## Magnesium-doped crystals compared by change in volume per atom, distance to the site's neighbours and substitution energy

For 10 magnesium-doped crystals, change in volume per atom, distance to the site's neighbours and substitution energy were calculated with PET-OMat-S+D3(BJ), using UPET. The results are collected below.

```
crystal    crystal structure                                                                defect  change in volume (%)  mean distance to neighbours (Å)  substitution energy (eV)
CuAg3Cl4               P-43m                                            Mg-doped, cell of 32 atoms                   1.4                            2.357                     -2.45
Al3InO6                   R3                                            Mg-doped, cell of 40 atoms                  -0.8                            2.118                     -1.75
NaSrIn3P4              P-43m                                            Mg-doped, cell of 36 atoms                  -0.2                            2.479                     -1.12
GaAl3N4                Pm-3m                                            Mg-doped, cell of 32 atoms                   1.2                            2.087                     -0.93
CaZn2As2               P-3m1                                            Mg-doped, cell of 30 atoms                   0.9                            2.587                     -0.73
Al2InAs3                P3m1    Mg-doped, −1% biaxial strain in the (0001) plane, cell of 24 atoms                   0.7                            2.543                      0.40
RbLi2H3                P-3m1                                            Mg-doped, cell of 24 atoms                  -0.2                            2.041                      0.61
Al2AsP                   R3m  Mg-doped, +0.5% biaxial strain in the (0001) plane, cell of 28 atoms                   0.7                            2.533                      0.87
WS2                 P6_3/mmc                                            Mg-doped, cell of 24 atoms                   1.1                            2.474                      2.78
LaAuO2              P6_3/mmc                                            Mg-doped, cell of 32 atoms                  -3.6                            2.242                      4.35
```

Mg-doped CaZn2As2 has the largest distance to the site's neighbours in the table (2.587 Å), and Mg-doped RbLi2H3 has the smallest distance to the site's neighbours (2.041 Å). Across these crystals, the distance to the site's neighbours varies without a clear dependence on the change in volume per atom. Defect energies are given for neutral defects, with atoms exchanged with the pure elements.